This table collects the change in volume per atom and distance to the site's neighbours of 13 point defects in crystals that contain germanium. The values come from r2SCAN+rVV10 calculations carried out in VASP 6.6.1.

```
crystal	crystal structure	defect	change in volume (%)	mean distance to neighbours (Å)
LaAl2Ge2	P-3m1	Ba-doped, cell of 30 atoms	1.51	3.21
Ge2As2Te5	P-3m1	20% Bi	-2.36	2.95
ScGeBiTe4	R3m	Ti-doped, cell of 28 atoms	-1.04	2.89
Ge3SnTeSe3	Pm	16.7% Sb	0.97	2.89
Ge7SnSe8	Cm	Cl-doped, cell of 32 atoms	-0.93	2.86
GeSb2Te3S	R3m	Ga-doped, cell of 28 atoms	-0.85	2.77
Ge2BiSbTe5	R3m	20% As	-5.45	2.59
GeBi2Se4	R3m	Li-doped, cell of 28 atoms	-0.32	2.59
Sc2GeTe4	R3m	25% P	-9.39	2.47
Si3Ge4Sn	P-43m	Ga-doped, cell of 32 atoms	-1.50	2.41
GeSe2	CdI2 type	25% P	-4.93	2.39
Si5Ge3	Cmm2	10% Ga	0.87	2.39
GeSe	Pnma	Zn-doped, cell of 32 atoms	0.89	2.38
```

Of all entries, Ba-doped LaAl2Ge2 has the largest distance to the site's neighbours, at 3.21 Å. Zn-doped GeSe has the smallest, at 2.38 Å. Sorting by change in volume per atom gives no consistent order in distance to the site's neighbours.